The following table gathers calculated values of the volume per atom and density for 12 crystals that contain vanadium. All of them come from MACE-MPA-0 calculations carried out in MACE.

```
crystal       structure  volume per atom (Å³)  density (g/cm³)
Zr3Ti3V2C4N4       P2/m                  10.8             6.02
Ti3VS6              R-3                  17.3             3.72
VCrO4              Cmmm                  10.2             4.52
VTl2CS            P-6m2                  20.3             8.25
TiVO4                Cm                  12.2             3.69
Nb2VCN2            I4mm                  10.5             7.27
VWO5               I4mm                  17.5             4.28
VW2Si3Ge3            Cm                  14.2             9.39
Hf5VC4            P-3m1                  14.5            11.37
NbVN               P3m1                  12.1             7.25
VW2SiGe5             Cm                  14.9            10.05
Hf4TaNb2VN8        Fmm2                  11.0            11.71
```

Of the crystals in the table, Hf4TaNb2VN8 has the highest density, at 11.71 g/cm³, and TiVO4 the lowest, at 3.69 g/cm³. Knowing the density of a crystal here tells us little about its volume per atom, since the two do not appear to be related in any clear way. A useful relation to keep in mind is that the density equals the mean atomic mass over the volume per atom. If the mass is given in u and the volume in Å³, the factor 1.6605 converts the result to g/cm³. Ti3VS6 and TiVO4 have almost equal density, 3.72 g/cm³ and 3.69 g/cm³, yet their volume per atom is quite different: 17.3 Å³ for the first and 12.2 Å³ for the second. Averaged over the 3 crystals that contain oxygen, the density is 4.16 g/cm³, compared with 8.34 g/cm³ for the remaining ones.